This table lists volume per atom, formation energy and net spin moment per atom outside the frozen 4f shells for 18 crystals of space group P-6, all calculated with PBE in VASP.

```
crystal       volume per atom (Å³)  formation energy (eV/atom)  net moment per atom, without frozen 4f (μB)
Dy2Ti3Ni9As7                  14.4                       −0.78                                          0.0
Tm2Cr3Ir9As7                  16.2                       −0.39                                          0.3
Sm2Fe12P7                     12.2                       −0.70                                          0.0
Tb2Fe12P7                     12.1                       −0.73                                          0.0
Tb2Ni12Si7                    12.9                       −0.68                                          0.0
Tm2Mn3Ni9P7                   12.3                       −0.74                                          0.0
Sm3In3CoPt2                   22.3                       −0.72                                          0.0
Sm2Co12P7                     12.2                       −0.78                                          0.2
Ho2Fe12P7                     12.0                       −0.74                                          0.0
PrErCo12P7                    12.2                       −0.78                                          0.2
Ho2Ni12As7                    13.8                       −0.53                                          0.0
Tb2Fe9Ni3As7                  13.7                       −0.38                                          0.2
Tm2Co12P7                     11.8                       −0.82                                          0.2
Pr2Ni12As7                    14.2                       −0.52                                          0.0
Pr2Mn9Cr3P7                   13.5                       −0.59                                          0.5
Tm7In6Co5Si3                  19.9                       −0.51                                          0.0
Er2Fe6Co6P7                   11.9                       −0.81                                          0.2
Er2Fe12P7                     11.9                       −0.74                                          0.0
```

Tb2Fe9Ni3As7 has the highest formation energy here, −0.38 eV/atom. At the other end is Tm2Co12P7, with −0.82 eV/atom. In most cases, a crystal with a higher formation energy also has a larger volume per atom.

It doesn't hold for Sm2Fe12P7 compared with Dy2Ti3Ni9As7. Its formation energy is higher (−0.70 eV/atom against −0.78 eV/atom), yet its volume per atom, at 12.2 Å³, is smaller than that of Dy2Ti3Ni9As7, at 14.4 Å³. The 5 crystals that contain arsenic have a mean formation energy of −0.52 eV/atom, the rest −0.72 eV/atom.